Table of density, formation energy, density of states near the Fermi level and Fermi velocity for crystals that contain carbon

The density, formation energy, density of states near the Fermi level and Fermi velocity of 10 crystals that contain carbon are given in the table. All of them were obtained from calculations with r2SCAN in the unnamed plane-wave code.

```
crystal     structure  density (g/cm³)  formation energy (eV/atom)  DOS within 0.2 eV of the Fermi level (states/eV per atom)  mean Fermi velocity (×10⁵ m/s)
MoC           WC type            8.668                     -0.2167                                                       0.19                            5.85
ZrHfCN            R3m            9.967                     -1.5744                                                       0.23                            8.81
Ti2CN          P4/mmm            5.170                     -1.5365                                                       0.30                            6.28
ZrNbC2           R-3m            7.155                     -0.9061                                                       0.31                            6.58
NiGeC    half-Heusler            6.799                      1.1061                                                       0.36                            5.63
VWC2              R3m            8.909                      0.1692                                                       0.58                            4.03
HfTaC             R3m           13.707                     -0.6592                                                       0.58                            4.36
NbWC2            Pmm2           11.377                     -0.2147                                                       0.60                            3.69
TaRuCN           P3m1           11.804                     -0.2031                                                       0.60                            3.14
TiWC2            Pmm2           10.004                     -0.1784                                                       0.70                            2.83
```

The formation energy ranges from -1.5744 eV/atom for ZrHfCN up to 1.1061 eV/atom for NiGeC. The formation energy and the Fermi velocity mostly move in opposite directions here, with a higher formation energy usually meaning a lower Fermi velocity. The tendency does not hold for NiGeC and NbWC2. Although NiGeC has a higher formation energy (1.1061 eV/atom against -0.2147 eV/atom), its Fermi velocity (5.63 ×10⁵ m/s) is higher than that of NbWC2 (3.69 ×10⁵ m/s). Likewise, VWC2 has a higher formation energy than TaRuCN (0.1692 eV/atom and -0.2031 eV/atom), but the Fermi velocity of VWC2 is higher than that of TaRuCN, with 4.03 ×10⁵ m/s against 3.14 ×10⁵ m/s. Averaged over the 3 crystals that contain nitrogen, the formation energy is -1.1047 eV/atom. For the remaining crystals the mean is -0.1285 eV/atom.